## Calculated band gaps for crystals of space group R3m

Calculated values only: band gaps of 6 crystals of space group R3m, obtained with the unnamed plane-wave code at the PBEsol level. Unlike the other columns, the mean atomic mass needs no calculation, only the formula. Band gaps from PBEsol tend to be smaller than measured.

| crystal | band gap (eV) | mean atomic mass (u) |
|---|---|---|
| GeSb2Te4 | 0.2 | 118.1 |
| GaSb | 0.1 | 95.7 |
| MgI2 | 2.7 | 92.7 |
| TlO3I | 2.3 | 75.9 |
| Si3Ge | 0.5 | 39.2 |
| BN | 4.2 | 12.4 |

Sorting by band gap puts the crystals roughly, but not strictly, in order of falling mean atomic mass. MgI2 and Si3Ge go against this: MgI2 has the larger band gap (2.7 eV against 0.5 eV), yet its mean atomic mass is higher, 92.7 u against 39.2 u. The band gap ranges from 0.1 eV for GaSb to 4.2 eV for BN.